Using VASP at the PBE+D3(BJ) level, the distance to the site's neighbours and change in volume per atom were computed for 8 gallium-doped crystals that contain sulfur, and the table below reports them.

```
crystal,crystal structure,defect,mean distance to neighbours (Å),change in volume (%)
W2TeS3,R3m,"Ga-doped, cell of 24 atoms",2.5784,1.915
Pt3Se4S2,P-3m1,"Ga-doped, cell of 36 atoms",2.5640,0.509
PtSnSe2S2,P3m1,"Ga-doped, cell of 24 atoms",2.5550,-4.318
SiSeS,P3m1,"Ga-doped, cell of 27 atoms",2.4945,1.043
PtSnS4,P2/m,"Ga-doped, cell of 24 atoms",2.4839,-1.107
ZrTiS4,P-3m1,"Ga-doped, cell of 24 atoms",2.4699,0.158
TiSnTe2S2,P3m1,"Ga-doped, cell of 24 atoms",2.3710,-1.295
TiMoTe2S2,P3m1,"Ga-doped, cell of 24 atoms",2.2571,2.413
```

- The largest distance to the site's neighbours in this set belongs to Ga-doped W2TeS3 (2.5784 Å), and the smallest distance to the site's neighbours belongs to Ga-doped TiMoTe2S2 (2.2571 Å).
- Within this set of crystals, the change in volume per atom does not depend on the distance to the site's neighbours in any evident manner.
- For Ga-doped Pt3Se4S2 and Ga-doped PtSnSe2S2, the distance to the site's neighbours is almost equal, at 2.5640 Å and 2.5550 Å, whereas the change in volume per atom is clearly different, at 0.509 % and -4.318 %.